For 19 crystals of three elements, the density and effective hole mass given below were calculated at the LDA level using Quantum ESPRESSO 7.5.

| crystal | structure | density (g/cm³) | hole mass (mₑ) |
|---|---|---|---|
| NiPtF6 | R-3 | 6.920 | 4.60 |
| CuPN2 | I-42d | 5.508 | 1.68 |
| ZrGeO4 | Cmmm | 5.824 | 1.67 |
| ScBO3 | R-3c | 3.571 | 1.58 |
| TiGeC2 | P6_3mc | 4.929 | 1.47 |
| ScAlO3 | R3c | 4.198 | 1.08 |
| NaInS2 | R-3m | 4.203 | 0.74 |
| Ca4P2O | I4/mmm | 2.778 | 0.51 |
| ScAlN2 | R-3m | 4.364 | 0.45 |
| ScInN2 | R-3m | 6.768 | 0.41 |
| KYSe2 | R-3m | 4.417 | 0.39 |
| MgHgS2 | P-4m2 | 5.184 | 0.33 |
| Al3InP4 | P-4m2 | 3.148 | 0.31 |
| Al3As2P | P3m1 | 3.359 | 0.30 |
| B2AsP | P-4m2 | 4.292 | 0.27 |
| AlIn2P3 | Imm2 | 4.211 | 0.22 |
| CaZn2P2 | P-3m1 | 4.341 | 0.21 |
| ZnCdSe2 | P-4m2 | 5.757 | 0.15 |
| In2CdTe4 | I-4 | 6.134 | 0.15 |

No clear relation between effective hole mass and density is evident in this table. It is known that LDA typically yields slightly smaller volumes than measurement, which leads to densities that are slightly overestimated.